The table that follows reports the work function and density of states near the Fermi level of 17 films with (100) faces, each calculated with LDA in SIESTA 5.4.2. The calculations start from structures that had already been relaxed with PBEsol.

<table>
<tr><th>crystal</th><th>crystal structure</th><th>film</th><th>work function (eV)</th><th>DOS within 0.2 eV of the Fermi level (states/eV per atom)</th></tr>
<tr><td>WSiO4(100)</td><td>Cmmm</td><td>12.7 Å</td><td>5.7</td><td>0.13</td></tr>
<tr><td>SrSnP(100)</td><td>P4/nmm</td><td>10.8 Å</td><td>3.4</td><td>0.33</td></tr>
<tr><td>NiPdSi2(100)</td><td>Pmn2_1</td><td>5.1 Å</td><td>4.6</td><td>0.37</td></tr>
<tr><td>Al2NiPt(100)</td><td>Pmn2_1</td><td>6.2 Å</td><td>4.7</td><td>0.40</td></tr>
<tr><td>CaPd2As2(100)</td><td>I4/mmm</td><td>6.4 Å</td><td>4.1</td><td>0.40</td></tr>
<tr><td>AuSn2(100)</td><td>Pbca</td><td>10.4 Å</td><td>4.4</td><td>0.42</td></tr>
<tr><td>HfSi(100)</td><td>Pnma</td><td>6.8 Å</td><td>2.8</td><td>0.45</td></tr>
<tr><td>BaNi2AsP(100)</td><td>I4mm</td><td>4.0 Å</td><td>4.6</td><td>0.49</td></tr>
<tr><td>CoNiSi4(100)</td><td>Pmmn</td><td>5.6 Å</td><td>5.0</td><td>0.50</td></tr>
<tr><td>ZrTiSi2Ge2(100)</td><td>C2</td><td>8.7 Å</td><td>4.1</td><td>0.52</td></tr>
<tr><td>NbWSi4(100)</td><td>C2/m</td><td>12.0 Å</td><td>4.3</td><td>0.53</td></tr>
<tr><td>BaPd2As2(100)</td><td>I4/mmm</td><td>6.7 Å</td><td>3.7</td><td>0.54</td></tr>
<tr><td>NiGe(100)</td><td>Pnma</td><td>8.0 Å</td><td>4.7</td><td>0.57</td></tr>
<tr><td>Fe3Co(100)</td><td>Pmma</td><td>5.9 Å</td><td>4.9</td><td>0.95</td></tr>
<tr><td>CoPd(100)</td><td>Pmmn</td><td>6.6 Å</td><td>4.5</td><td>1.20</td></tr>
<tr><td>Ni2Ir3(100)</td><td>C2/m</td><td>11.3 Å</td><td>5.5</td><td>1.46</td></tr>
<tr><td>Fe2Co(100)</td><td>Fmmm</td><td>4.2 Å</td><td>3.8</td><td>1.53</td></tr>
</table>

The density of states near the Fermi level ranges from 0.13 states/eV per atom for WSiO4(100) up to 1.53 states/eV per atom for Fe2Co(100). No clear connection between the density of states near the Fermi level and the work function emerges from these values. For the 4 crystals that contain cobalt, the mean density of states near the Fermi level comes to 1.04 states/eV per atom, against 0.51 states/eV per atom for all others.